# Calculated surface energy, band gap and mean nearest-neighbour distance of films that contain magnesium

The table below lists the surface energy, band gap and mean nearest-neighbour distance of 14 films that contain magnesium, as calculated with PBEsol in the unnamed code.

| crystal | crystal structure | film | surface energy (J/m²) | band gap (eV) | mean nearest-neighbour distance (Å) |
|---|---|---|---|---|---|
| MgCdS2(11-20) | P3m1 | 12.2 Å | 0.491 | 2.28 | 2.43 |
| Mg2CdSe3(010) | Cc | 12.7 Å | 0.428 | 2.11 | 2.55 |
| Sr2MgB2S6(100) | C2/m | 14.5 Å | 0.499 | 1.46 | 2.09 |
| MgZnHgTe3(11-20) | P3m1 | 9.0 Å | 0.253 | 1.42 | 2.67 |
| MgGeN2(100) | Pna2_1 | 8.3 Å | 1.736 | 1.38 | 1.85 |
| Mg6Se5S(010) | C2/m | 11.5 Å | 0.778 | 1.21 | 2.59 |
| MgPbO3(11-20) | R3c | 10.8 Å | 1.215 | 0.88 | 2.06 |
| MgVO3(010) | Cmcm | 5.1 Å | 0.822 | 0.75 | 1.82 |
| Mg2TaN3(010) | C2/m | 9.2 Å | 3.148 | 0.54 | 2.05 |
| Mg2Ge(311) | antifluorite | 5.8 Å | 1.171 | 0.00 | 2.57 |
| Mg2Pt(101) | I4/mcm | 18.9 Å | 1.252 | 0.00 | 2.67 |
| MgMnGe(100) | P4/nmm | 3.8 Å | 1.462 | 0.00 | 2.50 |
| Mg2TaPt3(110) | P4/mmm | 8.1 Å | 1.990 | 0.00 | 2.70 |
| YMgAg(10-10) | P-62m | 19.6 Å | 1.268 | 0.00 | 2.88 |

The surface energy ranges from 0.253 J/m² for MgZnHgTe3(11-20) to 3.148 J/m² for Mg2TaN3(010). The band gap tends to decrease as the surface energy increases. Crystals whose surface energy is higher mostly show a smaller band gap. The tendency is not followed by MgGeN2(100) and Mg2Ge(311). Here MgGeN2(100) has the higher surface energy, 1.736 J/m² compared with 1.171 J/m², while its band gap of 1.38 eV is larger than the value of 0.00 eV for Mg2Ge(311).